## A table of minimum direct gap and electron affinity for films that contain oxygen

Here we look at 6 films that contain oxygen. Their minimum direct gap and electron affinity, given in the table, come from calculations with vdW-DF-C09 carried out in SIESTA. The calculations were done on structures relaxed beforehand with a separate method, HSE06.

```
crystal           crystal structure    film  minimum direct gap (eV)  electron affinity (eV)
TiO2(110)                      Pbcn  10.5 Å                    2.711                   4.502
La2MgHfO6(11-20)                R-3   5.7 Å                    3.913                   1.638
Ca2PtO4(100)                   Pbam   8.6 Å                    0.577                   3.461
Ba4P2O(110)                    Cmce  16.2 Å                    1.358                   0.498
ZnGeO3(100)                    Pnma  10.1 Å                    1.639                   4.840
CaWO4(101)                   I4_1/a  14.2 Å                    4.295                   1.688
```

The electron affinity does not follow the minimum direct gap in any obvious way here. The minimum direct gap ranges from 0.577 eV for Ca2PtO4(100) up to 4.295 eV for CaWO4(101).